**Table of elastic constant C12, transverse speed of sound, longitudinal speed of sound and Young's modulus for crystals that contain carbon**

For 12 crystals that contain carbon, the elastic constant C12, transverse speed of sound, longitudinal speed of sound and Young's modulus were calculated with PBEsol using VASP, and the results are collected below.

```json
[
  {"crystal": "NbSiC2", "structure": "P-4m2", "C12 (GPa)": 88.33, "transverse speed of sound (km/s)": 3.0, "longitudinal speed of sound (km/s)": 7.25, "Young's modulus (GPa)": 127.17},
  {"crystal": "Si3PbC4", "structure": "P3m1", "C12 (GPa)": 93.76, "transverse speed of sound (km/s)": 4.7, "longitudinal speed of sound (km/s)": 7.79, "Young's modulus (GPa)": 311.63},
  {"crystal": "MgScInC2", "structure": "P-4m2", "C12 (GPa)": 95.61, "transverse speed of sound (km/s)": 3.0, "longitudinal speed of sound (km/s)": 5.65, "Young's modulus (GPa)": 101.37},
  {"crystal": "MnZnC2O6", "structure": "R-3", "C12 (GPa)": 105.77, "transverse speed of sound (km/s)": 3.5, "longitudinal speed of sound (km/s)": 6.75, "Young's modulus (GPa)": 131.74},
  {"crystal": "ZrHfC2", "structure": "P-6m2", "C12 (GPa)": 129.98, "transverse speed of sound (km/s)": 3.9, "longitudinal speed of sound (km/s)": 6.73, "Young's modulus (GPa)": 374.59},
  {"crystal": "V4CN3", "structure": "Pm-3m", "C12 (GPa)": 148.29, "transverse speed of sound (km/s)": 5.7, "longitudinal speed of sound (km/s)": 9.88, "Young's modulus (GPa)": 508.72},
  {"crystal": "Ta4NbC5", "structure": "P-6m2", "C12 (GPa)": 183.57, "transverse speed of sound (km/s)": 3.3, "longitudinal speed of sound (km/s)": 6.17, "Young's modulus (GPa)": 358.58},
  {"crystal": "Nb4Ru2CN", "structure": "P-3m1", "C12 (GPa)": 193.82, "transverse speed of sound (km/s)": 3.1, "longitudinal speed of sound (km/s)": 6.44, "Young's modulus (GPa)": 243.45},
  {"crystal": "TaMo2C2N", "structure": "P-3m1", "C12 (GPa)": 209.64, "transverse speed of sound (km/s)": 3.7, "longitudinal speed of sound (km/s)": 7.03, "Young's modulus (GPa)": 387.80},
  {"crystal": "Ta2W3CN4", "structure": "P-6m2", "C12 (GPa)": 212.55, "transverse speed of sound (km/s)": 3.4, "longitudinal speed of sound (km/s)": 6.28, "Young's modulus (GPa)": 466.99},
  {"crystal": "TaNbVC3", "structure": "I4mm", "C12 (GPa)": 244.59, "transverse speed of sound (km/s)": 4.7, "longitudinal speed of sound (km/s)": 7.95, "Young's modulus (GPa)": 529.24},
  {"crystal": "ZrMoCN", "structure": "P4/mmm", "C12 (GPa)": 268.49, "transverse speed of sound (km/s)": 4.7, "longitudinal speed of sound (km/s)": 8.16, "Young's modulus (GPa)": 442.61}
]
```

As a rule, the Young's modulus and the elastic constant C12 go up together here, though not in every case. ZrHfC2 and Nb4Ru2CN go against this: ZrHfC2 has a Young's modulus of 374.59 GPa and Nb4Ru2CN one of 243.45 GPa, but the elastic constant C12 is 129.98 GPa for ZrHfC2 and 193.82 GPa for Nb4Ru2CN, so that of ZrHfC2 is lower.